Data on crystals that contain scandium: effective hole mass and effective electron mass

This table gives effective hole mass and effective electron mass for 10 crystals that contain scandium. They were computed in Quantum ESPRESSO at the PBE level. The mean atomic mass is not a calculated result but follows from the formula. Whether each of these crystals can be made is not shown by such calculations. Some exist only on paper.

| crystal | hole mass (mₑ) | mean atomic mass (u) | electron mass (mₑ) |
|---|---|---|---|
| YScO3 (R-3c) | 0.784 | 36.37 | 0.68 |
| Sc3GaInN5 (Cm) | 0.488 | 38.94 | 0.47 |
| YSc2In2N5 (R3m) | 0.430 | 47.85 | 0.56 |
| Sc3Al4InN8 (R-3m) | 0.513 | 29.35 | 0.46 |
| LaLu2ScO6 (P3m1) | 1.400 | 62.98 | 1.65 |
| YScAlN3 (C2/m) | 0.425 | 33.81 | 0.29 |
| ScAlInN3 (P-3m1) | 0.662 | 38.13 | 0.40 |
| Sc2GaH9 (P-3m1) | 0.697 | 14.06 | 1.20 |
| Sc5InN6 (R32) | 0.578 | 35.30 | 0.57 |
| ScGaCu2O4 (P-31m) | 2.332 | 38.22 | 0.61 |

Across the table, the effective electron mass tends to be larger in crystals whose effective hole mass is larger. ScAlInN3 and YSc2In2N5 go against this tendency. The effective hole mass of ScAlInN3 is larger (0.662 mₑ against 0.430 mₑ), yet its effective electron mass is smaller: 0.40 mₑ against 0.56 mₑ. ScGaCu2O4 and Sc2GaH9 also break the tendency: ScGaCu2O4 has the larger effective hole mass (2.332 mₑ against 0.697 mₑ), yet its effective electron mass is smaller (0.61 mₑ against 1.20 mₑ). The effective hole mass is largest for ScGaCu2O4 (2.332 mₑ) and smallest for YScAlN3 (0.425 mₑ). The mean effective hole mass is 1.505 mₑ for the 3 crystals that contain oxygen and 0.542 mₑ for the others.